Below are volume per atom, density, minimum optical phonon frequency and band gap of 6 crystals that contain zinc. The values come from PBEsol+U calculations run in the unnamed plane-wave code.

| crystal | volume per atom (Å³) | density (g/cm³) | min. optical phonon at Γ (cm⁻¹) | band gap (eV) |
|---|---|---|---|---|
| MgZnSe2 (P3m1) | 24.3 | 4.23 | 50.9 | 1.647 |
| Mg3Zn2CdSe6 (P31m) | 25.2 | 4.34 | 47.0 | 1.552 |
| Mg3Zn2CdO6 (P31m) | 12.5 | 4.56 | 111.5 | 1.556 |
| MgZnO2 (R-3m) | 9.5 | 5.30 | 166.9 | 2.803 |
| Zn2TeSe (P3m1) | 25.3 | 5.54 | 44.2 | 0.548 |
| ZnAlInO4 (R3m) | 11.2 | 5.73 | 94.5 | 2.114 |

Minimum optical phonon frequency and volume per atom tend to move in opposite directions: where minimum optical phonon frequency is higher, volume per atom is usually smaller. Mg3Zn2CdO6 and ZnAlInO4 break the pattern. Minimum optical phonon frequency: 111.5 cm⁻¹ for Mg3Zn2CdO6, 94.5 cm⁻¹ for ZnAlInO4. Volume per atom: 12.5 Å³ for Mg3Zn2CdO6, 11.2 Å³ for ZnAlInO4, so the volume per atom of Mg3Zn2CdO6 is larger.